Computed distance to the site's neighbours, maximum gap near the Fermi level and change in volume per atom across point defects in crystals that contain silicon

Below are the calculated distance to the site's neighbours, maximum gap near the Fermi level and change in volume per atom of 17 point defects in crystals that contain silicon. All values were obtained with PBEsol in VASP 6.6.1.

```
crystal     crystal structure                      defect  mean distance to neighbours (Å)  max. gap near the Fermi level (eV)  change in volume (%)
CdCu2SiSe4                I-4                    12.5% Mn                           2.4492                                0.28                   1.3
SiGeSnN4                   Cm  In-doped, cell of 28 atoms                           2.1626                                0.96                   0.3
Mg2SiO4                  Imma  Ga-doped, cell of 28 atoms                           2.1514                                3.10                   2.4
SiGeN2O                  P2_1                     16.7% F                           2.0424                                1.84                   2.6
SiPbS3                    R3c                    12.5% Bi                           2.5708                                1.46                   0.6
SiSn                     P3m1                    8.33% Al                           2.6314                                0.21                   0.7
SiGe3                     R3m  Ga-doped, cell of 28 atoms                           2.4072                                0.23                   0.1
Si2N2O                 Cmc2_1   B-doped, cell of 30 atoms                           1.5542                                4.80                  −2.5
SnSiO4                   P2_1  Bi-doped, cell of 24 atoms                           2.2033                                1.84                   3.3
Zn2SiO4                 I-42d  Sb-doped, cell of 28 atoms                           1.9759                                1.52                   5.0
SiSn5C6                  P31m   P-doped, cell of 36 atoms                           2.4390                                1.21                   3.3
Si9Ge                     R3m  Sb-doped, cell of 40 atoms                           2.5607                                0.36                   0.9
SiO2                   P3_221  Ga-doped, cell of 27 atoms                           1.8124                                5.19                   3.2
Ge2SiN4                 I-42d  In-doped, cell of 28 atoms                           2.0770                                2.10                   3.2
Si2GeSn3N8                 Pm  Ga-doped, cell of 28 atoms                           1.9091                                1.51                  −2.6
Si7Ge5N16                  P1  Ce-doped, cell of 28 atoms                           2.1697                                1.50                   3.7
Si2GeN4                  Imma                     6.25% C                           1.9382                                1.27                   1.1
```

Crystals with a larger distance to the site's neighbours tend to have a smaller maximum gap near the Fermi level. Bi-doped SnSiO4 and Si2GeN4 with 6.25% C run against this tendency: Bi-doped SnSiO4 has the larger distance to the site's neighbours (2.2033 Å against 1.9382 Å), yet its maximum gap near the Fermi level is larger (1.84 eV against 1.27 eV). One more deviation occurs between Ga-doped Mg2SiO4 and Ga-doped Si2GeSn3N8. Despite the larger distance to the site's neighbours of Ga-doped Mg2SiO4 (2.1514 Å, compared with 1.9091 Å for Ga-doped Si2GeSn3N8), its maximum gap near the Fermi level is larger: 3.10 eV against 1.51 eV. At 5.19 eV, the maximum gap near the Fermi level of Ga-doped SiO2 is the largest in the set. That of SiSn with 8.33% Al, 0.21 eV, is the smallest. Crystals that contain oxygen, 6 in number, average a maximum gap near the Fermi level of 3.05 eV. The rest average 1.01 eV.